Below are the Poisson's ratio, volume per atom and elastic constant C11 of 13 crystals of four elements. They were calculated with SevenNet-0. The program was SevenNet.

| crystal | structure | Poisson's ratio | volume per atom (Å³) | C11 (GPa) |
|---|---|---|---|---|
| Cd3HgSeS3 | P3m1 | 0.37 | 27.332 | 67.24 |
| Mg3TeSeS | P3m1 | 0.32 | 27.904 | 73.93 |
| EuZn2AsP | P3m1 | 0.34 | 21.030 | 95.41 |
| ZrTiZn2O6 | R3 | 0.31 | 11.834 | 211.10 |
| Hf2TiP2O | I4/mmm | 0.32 | 16.048 | 229.43 |
| HfTa2NbMo4 | P4/mmm | 0.43 | 17.292 | 247.82 |
| Sr2TiPbO6 | P4/mmm | 0.26 | 13.955 | 249.04 |
| MgZnAl4O8 | F-43m | 0.29 | 9.747 | 254.36 |
| MgZnSn2O6 | R3 | 0.34 | 11.828 | 254.84 |
| MgHf2ZnO6 | R3 | 0.34 | 11.786 | 265.17 |
| SrNb2PbO6 | P4/mmm | 0.34 | 13.719 | 308.93 |
| Zn2SiSnO6 | R3 | 0.30 | 10.196 | 358.41 |
| Nb2WCN2 | P3m1 | 0.31 | 11.122 | 420.02 |

The table shows a tendency. The volume per atom mostly falls as the elastic constant C11 grows. SrNb2PbO6 and MgZnAl4O8 form an exception. SrNb2PbO6 has the higher elastic constant C11 of the two, with 308.93 GPa against 254.36 GPa. Its volume per atom, however, is larger, with 13.719 Å³ against 9.747 Å³. The tendency also fails for HfTa2NbMo4 and ZrTiZn2O6. Here HfTa2NbMo4 has a higher elastic constant C11 (247.82 GPa versus 211.10 GPa). Its volume per atom, however, is larger (17.292 Å³ versus 11.834 Å³). The elastic constant C11 ranges from 67.24 GPa for Cd3HgSeS3 to 420.02 GPa for Nb2WCN2. Consider the 3 crystals that contain niobium. Their elastic constant C11 has a mean of 325.59 GPa. The other crystals have a mean elastic constant C11 of 205.89 GPa.